**Results for films with (11-20) faces: density of states near the Fermi level, work function and surface energy**

The following table gives the density of states near the Fermi level, work function and surface energy of 8 films with (11-20) faces, as calculated in SIESTA with PBEsol.

| crystal | crystal structure | film | DOS within 0.2 eV of the Fermi level (states/eV per atom) | work function (eV) | surface energy (J/m²) |
|---|---|---|---|---|---|
| TaRu(11-20) | R-3m | 5.8 Å | 1.21 | 3.80 | 2.7 |
| CoNiCu4(11-20) | R-3m | 5.7 Å | 1.18 | 4.67 | 1.7 |
| BaTl2(11-20) | P6_3/mmc | 7.9 Å | 0.93 | 2.93 | 0.7 |
| ZrMoN2(11-20) | P-6m2 | 5.9 Å | 0.66 | 3.30 | 2.5 |
| KAgMo2C2(11-20) | P-6m2 | 9.3 Å | 0.66 | 2.41 | 1.1 |
| Y2Sc2Si3(11-20) | P-6m2 | 11.8 Å | 0.66 | 3.35 | 1.2 |
| CoNiSi4(11-20) | R-3m | 3.8 Å | 0.49 | 4.55 | 1.8 |
| Li2F(11-20) | CdI2 type | 4.3 Å | 0.24 | 1.95 | 0.6 |

The work function and the surface energy mostly move in the same direction. A crystal with a larger work function usually also has a higher surface energy. Compare CoNiCu4(11-20) and TaRu(11-20): the work function is larger for CoNiCu4(11-20) (4.67 eV as opposed to 3.80 eV), yet the surface energy of CoNiCu4(11-20) is lower, at 1.7 J/m² against 2.7 J/m². Of the crystals in the table, TaRu(11-20) has the highest surface energy, at 2.7 J/m², and Li2F(11-20) has the lowest, at 0.6 J/m².